Calculated change in volume per atom and distance to the site's neighbours for point defects in crystals that contain nitrogen

The table below lists the change in volume per atom and distance to the site's neighbours of 14 point defects in crystals that contain nitrogen, calculated with r2SCAN in VASP.

| crystal | crystal structure | defect | change in volume (%) | mean distance to neighbours (Å) |
|---|---|---|---|---|
| Ti2NbVN4 | Pmmm | 12.5% H | -1.3 | 2.1170 |
| ScIn5N6 | R3 | C-doped, cell of 24 atoms | 0.9 | 2.2000 |
| YAl2N3 | P2_1/m | O-doped, cell of 24 atoms | -1.2 | 2.2761 |
| GaN | zinc blende | Li-doped, cell of 32 atoms | 0.3 | 2.0593 |
| WMoN2 | P3m1 | 4.17% S | 1.8 | 2.3298 |
| InAlN2 | R3m | Zn-doped, cell of 28 atoms | -2.3 | 2.0139 |
| GeSn5N8 | F-43m | 5% Sb | 0.7 | 2.0242 |
| Sn3N4 | P6_3/m | Al-doped, cell of 28 atoms | -2.2 | 1.8888 |
| Sc3Al2N5 | R-3m | O-doped, cell of 40 atoms | -0.2 | 2.2129 |
| NbN | WC type | 25% Zn | -1.2 | 2.2546 |
| Al3BN4 | P-42m | Be-doped, +2.4% biaxial strain in the (001) plane, cell of 32 atoms | -1.5 | 1.8456 |
| Ta2Nb3N5 | C2 | 6.67% As | 4.2 | 2.3945 |
| Zr3HfN4 | Pm-3m | C-doped, cell of 64 atoms | 0.3 | 2.2609 |
| YSc2N3 | P-3m1 | C-doped, cell of 36 atoms | 0.7 | 2.3163 |

If the crystals are compared in pairs, the one with the larger distance to the site's neighbours usually also has the larger change in volume per atom. The trend does not hold everywhere. Compare O-doped YAl2N3 and GeSn5N8 with 5% Sb, with a distance to the site's neighbours of 2.2761 Å and 2.0242 Å respectively. Although O-doped YAl2N3 has the larger distance to the site's neighbours, its change in volume per atom of -1.2 % is smaller than the 0.7 % found for GeSn5N8 with 5% Sb. At the top of the range for distance to the site's neighbours is Ta2Nb3N5 with 6.67% As, with 2.3945 Å. At the bottom is Be-doped Al3BN4, with 1.8456 Å.